## Table of maximum atomic spin moment and density of states near the Fermi level for oxygen vacancies

Listed here are 11 oxygen vacancies together with their maximum atomic spin moment and density of states near the Fermi level, as calculated in VASP at the r2SCAN level.

```
crystal      crystal structure                                     defect  max. spin moment of an atom (μB)  DOS within 0.4 eV of the Fermi level (states/eV per atom)
ScMnAsO                 P4/nmm                O vacancy, cell of 31 atoms                              3.63                                                       0.47
TaNb2VO8                  Cmm2  O vacancy (site 2 of 4), cell of 23 atoms                              2.31                                                       0.40
Mn2ZnO6                  P-31m                O vacancy, cell of 26 atoms                              2.65                                                       0.35
CrO2                  P4_2/mnm                O vacancy, cell of 23 atoms                              2.50                                                       0.30
BaCoO3                P6_3/mmc                O vacancy, cell of 29 atoms                              1.83                                                       0.29
NbV3O8                    Cmmm  O vacancy (site 3 of 3), cell of 23 atoms                              1.76                                                       0.28
Sr2ZrRuO6                 I4/m  O vacancy (6-fold site), cell of 29 atoms                              2.07                                                       0.24
TaNbV2O8                  Cmm2  O vacancy (site 1 of 4), cell of 23 atoms                              2.14                                                       0.23
Ba2FeBiO6                Fm-3m                O vacancy, cell of 29 atoms                              3.42                                                       0.10
HfTi2VO8                  Cmm2  O vacancy (site 4 of 4), cell of 23 atoms                              1.73                                                       0.10
CaMn2Si4O12                 C2  O vacancy (site 3 of 6), cell of 37 atoms                              4.29                                                       0.05
```

Within this set, the maximum atomic spin moment and the density of states near the Fermi level vary largely independently of each other. The maximum atomic spin moment ranges from 1.73 μB for the O vacancy in HfTi2VO8 to 4.29 μB for the O vacancy in CaMn2Si4O12. The O vacancy in NbV3O8 and the O vacancy in HfTi2VO8 have almost the same maximum atomic spin moment (1.76 μB and 1.73 μB) but clearly different values of density of states near the Fermi level (0.28 states/eV per atom and 0.10 states/eV per atom). Averaged over the 3 crystals that contain manganese, the maximum atomic spin moment is 3.52 μB, compared with 2.22 μB for the others.